Table of Drude plasma energy, mean nearest-neighbour distance and net spin moment per atom for crystals of space group Fm-3m

Below you find the Drude plasma energy, mean nearest-neighbour distance and net spin moment per atom for 6 crystals of space group Fm-3m. The numbers are calculated values. We used PBE in VASP.

| crystal | Drude plasma energy (eV) | mean nearest-neighbour distance (Å) | net moment per atom (μB) |
|---|---|---|---|
| Zr3V | 4.93 | 3.005 | 0.4 |
| Ta3Fe | 4.71 | 2.759 | 0.1 |
| TaFe3 | 3.79 | 2.552 | 1.3 |
| NbFe3 | 3.80 | 2.552 | 1.3 |
| CoCu3 | 5.90 | 2.484 | 0.4 |
| Fe3Si | 3.98 | 2.426 | 1.3 |

- In most cases a larger net spin moment per atom goes with a lower Drude plasma energy.
- Compare CoCu3 with Ta3Fe. The net spin moment per atom is 0.4 μB for CoCu3 and 0.1 μB for Ta3Fe. By the tendency, you would expect the opposite of what we find: the Drude plasma energy of CoCu3 is higher, 5.90 eV against 4.71 eV.
- The highest Drude plasma energy belongs to CoCu3 (5.90 eV). The lowest Drude plasma energy belongs to TaFe3 (3.79 eV).